Project table of crystals with the cubic perovskite structure with formation energy, lattice parameter a and density

The table below lists the formation energy, lattice parameter a and density of 18 crystals with the cubic perovskite structure, all calculated with SevenNet-0 in SevenNet.

| crystal | formation energy (eV/atom) | a (Å) | density (g/cm³) |
|---|---|---|---|
| ScInO3 | -1.817 | 4.0793 | 5.083 |
| BaTiO3 | -3.127 | 4.0354 | 5.893 |
| CsPbBr3 | -1.422 | 6.0080 | 4.440 |
| ZrGeO3 | -1.969 | 4.1384 | 4.963 |
| CaZrO3 | -3.091 | 4.1624 | 4.129 |
| HfSnO3 | -2.465 | 4.1438 | 8.056 |
| YScO3 | -3.103 | 4.0222 | 4.641 |
| BaLiF3 | -3.471 | 4.0606 | 4.992 |
| LaCuO3 | -2.022 | 3.8724 | 7.162 |
| ScGaO3 | -1.512 | 4.0843 | 3.965 |
| RbGeBr3 | -1.192 | 5.5389 | 3.887 |
| CdTiO3 | -2.113 | 3.8843 | 5.902 |
| CsPbI3 | -1.144 | 6.3968 | 4.573 |
| BaRuO3 | -1.757 | 4.0670 | 7.069 |
| CsPbCl3 | -1.605 | 5.7408 | 3.918 |
| BaNbO3 | -2.807 | 4.1550 | 6.441 |
| CsNbSe3 | -0.756 | 5.2129 | 5.424 |
| CsCdH3 | -0.004 | 4.3359 | 5.059 |

No crystal in the table has a lattice parameter a above that of CsPbI3 (6.3968 Å) or below that of LaCuO3 (3.8724 Å). Where the formation energy is higher, the lattice parameter a is usually larger too.

An exception to watch for is BaRuO3. Its formation energy of -1.757 eV/atom is above the -3.091 eV/atom of CaZrO3, and still its lattice parameter a (4.0670 Å) is smaller than that of CaZrO3 (4.1624 Å). The 3 crystals that contain lead have a mean lattice parameter a of 6.0485 Å. The others average 4.2529 Å.